The data cover 17 crystals that contain magnesium. For each one the table gives the effective hole mass, band gap and effective electron mass. We calculated them with GLLB-SC, using GPAW. The structures used here come from an earlier relaxation with PBEsol.

\begin{tabular}{lrrr}
\hline
crystal & hole mass (mₑ) & band gap (eV) & electron mass (mₑ) \\
\hline
MgZn5Te2S4 (P3m1) & 0.437 & 0.922 & 0.2 \\
MgCd3Te2Se2 (P3m1) & 0.369 & 1.071 & 0.2 \\
MgZnCd2Te4 (I-4) & 0.281 & 2.247 & 0.1 \\
MgCdTe2 (R3m) & 0.317 & 2.406 & 0.1 \\
MgZnTeSe (R3m) & 0.287 & 2.868 & 0.1 \\
Mg6ZnCdO8 (P4/mmm) & 0.660 & 3.069 & 0.3 \\
MgCd2S3 (P3m1) & 0.525 & 3.111 & 0.2 \\
MgAl2C2 (P-3m1) & 0.653 & 3.150 & 0.4 \\
MgZnSeS (R3m) & 0.380 & 3.420 & 0.2 \\
Mg2GeSnN4 (Pc) & 0.694 & 3.446 & 0.3 \\
MgZn2SeS2 (I-4m2) & 0.504 & 3.558 & 0.2 \\
Mg3CdSe3S (R3m) & 0.570 & 3.944 & 0.2 \\
Mg3CdSeS3 (P3m1) & 0.707 & 3.992 & 0.3 \\
SrMgSe2 (R-3m) & 0.450 & 4.266 & 0.4 \\
MgZn2Be2O5 (Cm) & 1.928 & 4.548 & 0.4 \\
Mg3CdH5F3 (Amm2) & 1.206 & 5.218 & 0.6 \\
MgAl2O4 (spinel) & 2.882 & 8.942 & 0.4 \\
\hline
\end{tabular}

Among these crystals, the effective hole mass of MgAl2O4 is largest, at 2.882 mₑ. The effective hole mass of MgZnCd2Te4 is smallest, at 0.281 mₑ. In most cases, the effective electron mass is larger where the effective hole mass is larger. This is a tendency, not a rule. Mg6ZnCdO8 is an exception. Its effective hole mass is larger than that of SrMgSe2 (0.660 mₑ against 0.450 mₑ). Yet its effective electron mass is smaller: 0.3 mₑ against 0.4 mₑ. Mg3CdSeS3 and MgAl2C2 also break the trend. Effective hole mass: 0.707 mₑ for Mg3CdSeS3, 0.653 mₑ for MgAl2C2. Effective electron mass: 0.3 mₑ for Mg3CdSeS3, 0.4 mₑ for MgAl2C2. So Mg3CdSeS3 has the larger effective hole mass but the smaller effective electron mass. Of the crystals listed, 3 contain oxygen. On average their effective hole mass is 1.823 mₑ. The other crystals average 0.527 mₑ.